Calculated formation energies of crystals that contain tantalum

In VASP 6.6.1, with RPA@r2SCAN, the formation energies were calculated for 12 crystals that contain tantalum, and the table reports the results. Structures used here come from an earlier relaxation with r2SCAN. From the formula alone follows the mean atomic mass, which is therefore not a calculated quantity.

| crystal | formation energy (eV/atom) | mean atomic mass (u) |
|---|---|---|
| SrTaO3 (cubic perovskite) | -3.08 | 63.31 |
| TaPt2 (I4/mmm) | -0.80 | 190.37 |
| TaAlPt (half-Heusler) | -0.69 | 134.34 |
| Ta3VC4 (Pm-3m) | -0.65 | 80.23 |
| TaRh (P4/mmm) | -0.47 | 141.93 |
| TaInRu2 (Heusler) | -0.42 | 124.48 |
| TaAl2Cu (P4/mmm) | -0.26 | 74.61 |
| Ta2SiGe3 (C2) | -0.24 | 101.31 |
| TaAl5 (R32) | -0.21 | 52.64 |
| TaAu (P4/mmm) | -0.01 | 188.96 |
| Ta3Nb (Fm-3m) | -0.01 | 158.94 |
| TaSiC2 (P-4m2) | 0.20 | 58.26 |

The formation energy ranges from -3.08 eV/atom for SrTaO3 to 0.20 eV/atom for TaSiC2. No clear link between the formation energy and the mean atomic mass appears among these crystals.